## Table of band gaps for crystals that contain oxygen

For 11 crystals that contain oxygen, the band gaps were calculated with revPBE using Quantum ESPRESSO. The values are given below. Structural relaxation was done separately with PBE, and the relaxed structures were used as input. The column with the mean atomic mass is derived from the formula, not from the calculated results.

```
crystal	mean atomic mass (u)	band gap (eV)
HfO2 (rutile)	70.16	4.0
Ca2I2O (Cmmm)	69.99	2.0
LaOF (P4/nmm)	57.97	4.3
CdCuO2 (P4/mmm)	51.99	0.0
ZrHfGe2O8 (I-4)	45.25	4.0
HfSiO4 (C2)	45.10	4.9
YTiSO2 (P4/mmm)	40.17	0.0
ScGa3O6 (Cm)	35.01	2.7
GeO2 (P3_121)	34.88	3.4
CsK2ScV2O8 (P-3m1)	34.71	3.1
Na4SnO4 (P-1)	30.52	2.3
```

The values of band gap show no clear dependence on mean atomic mass here.

With revPBE, calculated band gaps tend to come out smaller than the measured values.